Calculated band gap and effective hole mass of crystals that contain phosphorus

Below are calculated values of the band gap and effective hole mass for 7 crystals that contain phosphorus. The method is PBEsol+D3, and the program is SIESTA. These calculations start from structures relaxed with r2SCAN. The mean atomic mass is not a result of the calculations. It follows from the formula.

| crystal | structure | band gap (eV) | mean atomic mass (u) | hole mass (mₑ) |
|---|---|---|---|---|
| Sr3Si2P4 | C2/c | 0.9 | 49.21 | 1.552 |
| AlGa3As3P | Cm | 1.0 | 61.49 | 0.153 |
| Ga2AsP | Pmn2_1 | 1.1 | 61.34 | 0.157 |
| Al2GaSbAsP | P1 | 1.1 | 58.56 | 0.213 |
| AlGa2In3P6 | Pm | 1.2 | 58.06 | 0.211 |
| Al2In3P5 | I-4m2 | 1.2 | 55.33 | 0.231 |
| Ba3AsPO8 | R3m | 4.3 | 49.68 | 2.463 |

The effective hole mass ranges from 0.153 mₑ for AlGa3As3P to 2.463 mₑ for Ba3AsPO8. Most crystals with a higher mean atomic mass have a smaller effective hole mass. The rule is not strict. The tendency fails for Al2GaSbAsP and AlGa2In3P6. Of the two, Al2GaSbAsP has the higher mean atomic mass, with 58.56 u against 58.06 u. But the effective hole mass of Al2GaSbAsP is larger: 0.213 mₑ against 0.211 mₑ. The effective hole mass averages 0.183 mₑ over the 4 crystals that contain gallium. Over the rest it averages 1.415 mₑ.